## Volume per atom, formation energy and density of crystals that contain bismuth

For 15 crystals that contain bismuth, we calculated the volume per atom, formation energy and density with PBE, using VASP 6.6.1, and collect the results here. No calculation is needed for the mean atomic mass, which the formula fixes.

| crystal | structure | volume per atom (Å³) | mean atomic mass (u) | formation energy (eV/atom) | density (g/cm³) |
|---|---|---|---|---|---|
| Fe4BiP | P4mm | 14.4 | 77 | 0.14 | 8.901 |
| AuBi | P3m1 | 27.7 | 203 | 0.09 | 12.165 |
| BiSb | P2_1/m | 34.8 | 165 | 0.01 | 7.894 |
| In3Au8Bi | P-6m2 | 20.6 | 177 | -0.03 | 14.313 |
| CsNaCd8Bi6 | Pmmm | 33.6 | 144 | -0.08 | 7.134 |
| Li2Bi | cubic Laves | 21.3 | 74 | -0.20 | 5.795 |
| SnBi2Se2S | Imm2 | 27.5 | 121 | -0.22 | 7.325 |
| Pt4Bi7Sb | R3 | 26.2 | 197 | -0.26 | 12.505 |
| NbBiSe4 | Cm | 28.3 | 103 | -0.44 | 6.041 |
| AgBiO3 | R-3 | 15.3 | 73 | -0.59 | 7.910 |
| NiSnBi2O8 | C2/m | 13.8 | 60 | -0.91 | 7.265 |
| TaBiSb2O10 | Pm | 15.0 | 57 | -1.43 | 6.288 |
| GaBiO3 | R-3c | 12.1 | 65 | -1.44 | 8.987 |
| Al4Bi3AsO12 | R3m | 11.6 | 50 | -2.06 | 7.163 |
| ScAlInBiO6 | R3 | 13.7 | 49 | -2.18 | 5.943 |

Of all entries, BiSb has the largest volume per atom, at 34.8 Å³, and Al4Bi3AsO12 the smallest, at 11.6 Å³. Looking across the table, volume per atom and mean atomic mass mostly move together, a larger volume per atom usually meaning a higher mean atomic mass. Despite a volume per atom of 28.3 Å³, larger than the 20.6 Å³ of In3Au8Bi, NbBiSe4 has a mean atomic mass of 103 u, which is lower than the 177 u of In3Au8Bi. Likewise, the mean atomic mass of BiSb is lower than that of AuBi (165 u against 203 u), even though BiSb has the larger volume per atom, 34.8 Å³ compared with 27.7 Å³.

PBE usually gives volumes slightly larger than measured, and so densities slightly too low.